## Computed Young's modulus, formation energy and elastic constant C11 for crystals that contain rubidium

We calculate the Young's modulus, formation energy and elastic constant C11 of 10 crystals that contain rubidium with PET-MAD-S 1.6, using UPET 0.3.1, and collect the results in the table below.

```
crystal            structure  Young's modulus (GPa)  formation energy (eV/atom)  C11 (GPa)
Cs2Rb2PI                R-3m                   8.18                       -0.82       13.4
Rb3SiH7               P4/mbm                  22.21                       -0.22       25.8
Rb2CdI4               I4/mmm                  10.41                       -1.41       29.0
Rb2KAu3Sb2              R-3m                  17.06                       -0.53       32.5
Rb2CaZnBr6             Fm-3m                  32.17                       -1.90       43.6
CsRbZrF6                P3m1                  34.59                       -3.71       46.5
Rb2KScH6               Fm-3m                  39.31                       -0.36       51.3
RbHgCl3     cubic perovskite                  33.16                       -1.38       55.6
Rb2Mg2SbP               P4mm                  43.77                       -0.75       63.2
Rb2CaZnF6             P4/mmm                  81.10                       -3.28      118.4
```

The elastic constant C11 mostly increases along with the Young's modulus: a higher Young's modulus usually comes with a higher elastic constant C11. The tendency does not hold for Rb3SiH7 and Rb2CdI4. With a Young's modulus of 22.21 GPa, Rb3SiH7 exceeds Rb2CdI4 (10.41 GPa) in this respect, but its elastic constant C11 of 25.8 GPa is lower than that of Rb2CdI4, which is 29.0 GPa. The elastic constant C11 ranges from 13.4 GPa for Cs2Rb2PI to 118.4 GPa for Rb2CaZnF6.